Films that contain antimony compared by ionisation energy and electron affinity

The table lists the ionisation energy and electron affinity of 13 films that contain antimony, calculated with HSE06@PBE in GPAW 26.7.0. Structures: relaxed with PBE before these calculations.

```
crystal            crystal structure                     film  ionisation energy (eV)  electron affinity (eV)
K2Pb2SbP(11-20)                 P3m1                    8.9 Å                   3.829                     3.1
KMgSb(100)                    P4/nmm                    9.7 Å                   3.893                     2.4
Ga5Bi2Sb3(110)                     –  11 Å, Bi at the surface                   4.365                     3.6
BiSb(11-20)                      R3m                    6.7 Å                   4.681                     4.2
NaSbSeS(11-20)                   R3m                    8.1 Å                   4.901                     2.8
GaAlSb2(010)                      Cm                    8.8 Å                   4.986                     3.7
Al4Ga2Sb3As3(100)                  –   8 Å, Sb at the surface                   4.990                     3.8
AlSb(110)                zinc blende                   17.6 Å                   5.134                     3.9
AlInSbAs(110)                 P222_1                   13.1 Å                   5.173                     3.9
B2SbAs(11-20)                    R3m                    7.2 Å                   5.284                     4.2
Al3B3SbN5(11-20)                   –   9 Å, Sb at the surface                   5.358                     3.5
Al3Sb2As(11-20)                 P3m1                    6.4 Å                   5.388                     4.7
PbSb2O6(11-20)                 P-31m                    8.1 Å                   8.177                     4.7
```

NaSbSeS(11-20) and Al4Ga2Sb3As3(100) almost match in ionisation energy (4.901 eV against 4.990 eV). Their electron affinities, 2.8 eV and 3.8 eV, do not. Where the ionisation energy is higher, the electron affinity tends to be larger too. The trend fails for Al3B3SbN5(11-20) against BiSb(11-20). With the higher ionisation energy (5.358 eV against 4.681 eV), Al3B3SbN5(11-20) has the smaller electron affinity (3.5 eV against 4.2 eV). The 4 crystals that contain arsenic have a mean electron affinity of 4.2 eV, the others one of 3.5 eV.